### Calculated shear modulus, minimum optical phonon frequency and minimum direct gap for crystals that contain cobalt

The table lists the shear modulus, minimum optical phonon frequency and minimum direct gap of 6 crystals that contain cobalt, calculated with r2SCAN in the unnamed code.

```
crystal,shear modulus (GPa),min. optical phonon at Γ (cm⁻¹),minimum direct gap (eV)
LiCoO2 (R-3m),102.33,248,2.0
VCoSi (half-Heusler),118.35,307,1.4
LiScCo4Se8 (F-43m),29.50,91,1.1
LiAlCo4Se8 (F-43m),41.46,108,1.0
V2MnCoBi2 (R3m),36.71,89,0.5
NbMnAlCo (F-43m),132.24,235,0.4
```

Crystals with a higher minimum optical phonon frequency mostly have a higher shear modulus as well. LiCoO2 and NbMnAlCo go the other way. LiCoO2 has the higher minimum optical phonon frequency, 248 cm⁻¹ against 235 cm⁻¹, and still its shear modulus is lower, 102.33 GPa against 132.24 GPa. The shear modulus ranges from 29.50 GPa for LiScCo4Se8 up to 132.24 GPa for NbMnAlCo. Calculations like these leave open whether every listed crystal can be made, and some exist only on paper.